Calculated density, band gap and lattice parameter a of crystals of space group P-4m2 that contain nitrogen

Using LDA in GPAW 26.7.0, the density, band gap and lattice parameter a were calculated for 14 crystals of space group P-4m2 that contain nitrogen, and these values make up the table below. Volumes calculated with LDA are usually a little smaller than measured ones, which makes the densities slightly too high. Calculations like these do not establish whether all of the crystals can be made in practice, and some of them exist only on paper.

| crystal | density (g/cm³) | band gap (eV) | a (Å) |
|---|---|---|---|
| GaAl3N4 | 4.0 | 3.21 | 3.110 |
| AlBN2 | 3.5 | 2.97 | 2.775 |
| GaAlN2 | 4.8 | 2.96 | 3.140 |
| ScGaN2 | 4.7 | 2.03 | 3.296 |
| GaInN2 | 6.7 | 0.46 | 3.325 |
| YGaN2 | 5.4 | 0.42 | 3.441 |
| Al3BP2N2 | 3.0 | 0.19 | 3.300 |
| Ga2SbN | 6.2 | 0.00 | 3.615 |
| In2PN | 5.9 | 0.00 | 3.803 |
| Ga2PN | 5.0 | 0.00 | 3.523 |
| RbInCuN2 | 5.2 | 0.00 | 3.858 |
| Cu2NF | 6.1 | 0.00 | 2.824 |
| Ga2AsN | 5.8 | 0.00 | 3.584 |
| RbScCuN2 | 4.2 | 0.00 | 3.767 |

In most cases, the crystals with a larger lattice parameter a are the ones whose band gap is smaller, so the two properties tend to change in opposite directions. One exception can be seen when comparing GaInN2 with Cu2NF. Although GaInN2 has the larger lattice parameter a (3.325 Å against 2.824 Å), its band gap of 0.46 eV is larger than that of Cu2NF, which is 0.00 eV.

At 3.858 Å, the lattice parameter a of RbInCuN2 is the largest in the table, whereas AlBN2 has the smallest lattice parameter a, with 2.775 Å. For the series Ga2PN 3.523 Å, Ga2AsN 3.584 Å, Ga2SbN 3.615 Å, in which a single element moves down its group of the periodic table, each step brings an increase in lattice parameter a.